# Summary of band gap and minimum optical phonon frequency across crystals that contain gallium

Entries: 16 crystals that contain gallium. Columns: band gap and minimum optical phonon frequency, as calculated with PBE+D3(BJ) in CP2K 2026.2.

| crystal | structure | band gap (eV) | min. optical phonon at Γ (cm⁻¹) |
|---|---|---|---|
| GaAlSb2 | P-4m2 | 0.452 | -49 |
| GaIn2AsP2 | Imm2 | 0.458 | 64 |
| GaAlAs2 | P3m1 | 0.726 | 93 |
| AlGa2InAs4 | P-4m2 | 0.337 | -129 |
| GaInSe2 | P-6m2 | 0.381 | 37 |
| GaIn2Sb2As | Imm2 | 0.000 | 35 |
| GaInSbN | Pmm2 | 0.000 | 55 |
| Ga2InN3 | I-4m2 | 0.575 | 118 |
| Ga2TeS2 | I4/mmm | 0.000 | 74 |
| GaInAs2 | P3m1 | 0.000 | 53 |
| GaBP2 | P-4m2 | 0.253 | -82 |
| GaInSb2 | P3m1 | 0.000 | 59 |
| Al2GaAsN2 | P3m1 | 0.000 | 105 |
| Ga4PN3 | P-43m | 0.000 | 161 |
| Ga2In2Bi3As | R3m | 0.000 | 25 |
| GaInTe2 | P-6m2 | 0.227 | 30 |

The minimum optical phonon frequency ranges from -129 cm⁻¹ for AlGa2InAs4 to 161 cm⁻¹ for Ga4PN3. Knowing the band gap of a crystal here says little about its minimum optical phonon frequency. Imaginary frequencies appear in the table as negative values, and their presence means the structure is not stable in this form.